The following 12 crystals of space group P1 that contain nitrogen are shown with density and lattice parameter b. The calculations used PET-OMat-S and were run in UPET.

| crystal | density (g/cm³) | b (Å) |
|---|---|---|
| Mg3ZnSi4N8 | 3.5 | 5.304 |
| Mg3ZnSi2Ge2N8 | 4.1 | 5.419 |
| Mg4Si2GeSnN8 | 4.0 | 5.540 |
| Mg4SiGeSn2N8 | 4.4 | 5.674 |
| Mg4HfSi2SnN8 | 4.7 | 5.692 |
| MgZn3Ge2Sn2N8 | 5.7 | 5.713 |
| Mg3ZnGe2Sn2N8 | 5.0 | 5.730 |
| Ta3Nb3P2N4 | 10.1 | 5.862 |
| Ga6As3PN2 | 5.3 | 6.456 |
| YSc2InN4 | 5.7 | 6.594 |
| Y2Ga9InN12 | 5.7 | 6.726 |
| In5AsP3N | 5.1 | 7.095 |

Crystals with a higher density mostly have a larger lattice parameter b too. Not every pair fits. For Ta3Nb3P2N4 the density is 10.1 g/cm³, for In5AsP3N it is 5.1 g/cm³, so Ta3Nb3P2N4 has the higher density. Its lattice parameter b, 5.862 Å, is still smaller than that of In5AsP3N, 7.095 Å. MgZn3Ge2Sn2N8 against Ga6As3PN2 is a further exception. For MgZn3Ge2Sn2N8 the density is 5.7 g/cm³, for Ga6As3PN2 it is 5.3 g/cm³, so MgZn3Ge2Sn2N8 has the higher density. The lattice parameter b of MgZn3Ge2Sn2N8 is 5.713 Å, which is smaller than 6.456 Å. The lattice parameter b ranges from 5.304 Å for Mg3ZnSi4N8 to 7.095 Å for In5AsP3N.